Using LAK in VASP, we calculated the gap between filled and empty levels and maximum atomic spin moment of 7 nitrogen vacancies in crystals that contain nitrogen, and the results are listed below. For the record, r2SCAN was used to relax the crystal structures before these values were calculated.

\begin{tabular}{lrrrr}
\hline
crystal & crystal structure & defect & gap between filled and empty levels (eV) & max. spin moment of an atom (μB) \\
\hline
Si2N2O & Cmc2\_1 & N vacancy, cell of 29 atoms & 1.60 & 0.20 \\
AlBN2 & P3m1 & N vacancy (next to 1 B), cell of 35 atoms & 1.46 & 0.31 \\
Si2GeN4 & P1 & N vacancy (site 8 of 16), cell of 27 atoms & 1.33 & 0.18 \\
Si3Ge3N8 & R3 & N vacancy (next to 1 Ge and 2 Si), cell of 27 atoms & 1.23 & 0.23 \\
Hf3Si3N8 & C2 & N vacancy (site 4 of 4), cell of 27 atoms & 0.73 & 0.36 \\
GaAlN2 & R3m & N vacancy (next to 3 Al and 1 Ga), cell of 27 atoms & 0.63 & 0.22 \\
Si2Ge3SnN8 & Pm & N vacancy (site 1 of 8), cell of 27 atoms & 0.15 & 0.20 \\
\hline
\end{tabular}

No clear pattern connects gap between filled and empty levels with maximum atomic spin moment across the table. At the top end of the maximum atomic spin moment range sits the N vacancy in Hf3Si3N8 with 0.36 μB, and at the bottom end sits the N vacancy in Si2GeN4 with 0.18 μB. A mean maximum atomic spin moment of 0.20 μB applies to the 3 crystals that contain germanium, against 0.27 μB for all other entries.